Calculated density of states near the Fermi level and work function for films with (001) faces

For 11 films with (001) faces, the density of states near the Fermi level and work function were calculated with HSE06. The calculations were done in the unnamed code. The table shows the results. The structures used here come from an earlier relaxation with r2SCAN.

| crystal | crystal structure | film | DOS within 0.2 eV of the Fermi level (states/eV per atom) | work function (eV) |
|---|---|---|---|---|
| Nb2W(001) | I4/mmm | 9.7 Å | 0.82 | 3.897 |
| Sr2AlO4(001) | I4/mmm | 6.2 Å | 0.66 | 4.623 |
| NbPt8(001) | I4/mmm | 5.9 Å | 0.65 | 5.258 |
| AlPd8(001) | I4/mmm | 3.9 Å | 0.62 | 4.805 |
| CuPSe(001) | Pnma | 8.0 Å | 0.48 | 5.338 |
| BaPt4Si4(001) | I4/m | 6.9 Å | 0.39 | 4.099 |
| NbNi4P2(001) | P4_2/mnm | 8.8 Å | 0.38 | 4.698 |
| InAu3Sb2(001) | I4/mmm | 8.6 Å | 0.34 | 4.594 |
| Cu3Sn(001) | Pmmn | 14.3 Å | 0.27 | 4.548 |
| MgCu4P2(001) | P4_2/mnm | 9.3 Å | 0.13 | 5.063 |
| CrAl(001) | P4/nmm | 11.6 Å | 0.13 | 3.247 |

The work function does not show a clear connection to the density of states near the Fermi level here.